## Minimum optical phonon frequency, elastic constant C44 and maximum zone-centre phonon frequency without LO shift for crystals of space group I4/mmm that contain nitrogen

Below are the minimum optical phonon frequency, elastic constant C44 and maximum zone-centre phonon frequency without LO shift of 9 crystals of space group I4/mmm that contain nitrogen. These were computed, not measured. We used PBEsol as run in the unnamed plane-wave code.

\begin{tabular}{lrrr}
\hline
crystal & min. optical phonon at Γ (cm⁻¹) & C44 (GPa) & max. phonon at Γ, no LO shift (cm⁻¹) \\
\hline
Ti4CN3 & 202.23 & 187.6 & 653 \\
Zr4CN3 & 158.72 & 141.6 & 575 \\
ZrNb2CN2 & 135.92 & 116.5 & 667 \\
TiNb2CN2 & 135.52 & 125.4 & 726 \\
Hf4CN3 & 115.92 & 149.7 & 610 \\
Ga3InN4 & -56.83 & 170.2 & 601 \\
Zr3RuN4 & -120.84 & 77.0 & 581 \\
Sc2Ga2As3N & -172.27 & 37.3 & 613 \\
YSc2BN4 & -509.12 & 72.9 & 901 \\
\hline
\end{tabular}

Of all the crystals, Ti4CN3 reached the highest elastic constant C44: 187.6 GPa. Sc2Ga2As3N had the lowest elastic constant C44: 37.3 GPa. Minimum optical phonon frequency and elastic constant C44 tended to rise together. A higher minimum optical phonon frequency usually came with a higher elastic constant C44.

Compare ZrNb2CN2 with Ga3InN4. The minimum optical phonon frequency of ZrNb2CN2 was 135.92 cm⁻¹, that of Ga3InN4 was -56.83 cm⁻¹. The elastic constant C44 came to 116.5 GPa and 170.2 GPa. So the elastic constant C44 of ZrNb2CN2 was lower, against the tendency. Down one group, the elastic constant C44 showed no steady trend: Ti4CN3 187.6 GPa, Zr4CN3 141.6 GPa, Hf4CN3 149.7 GPa. The mean elastic constant C44 was 144.2 GPa for the 5 crystals that contain carbon. It was 89.3 GPa for all other crystals. Some frequencies in the table were negative. By convention, these marked imaginary modes. Such modes showed that this form of the structure was not stable. The results did not tell us which crystals can be made. Some of them exist only on paper.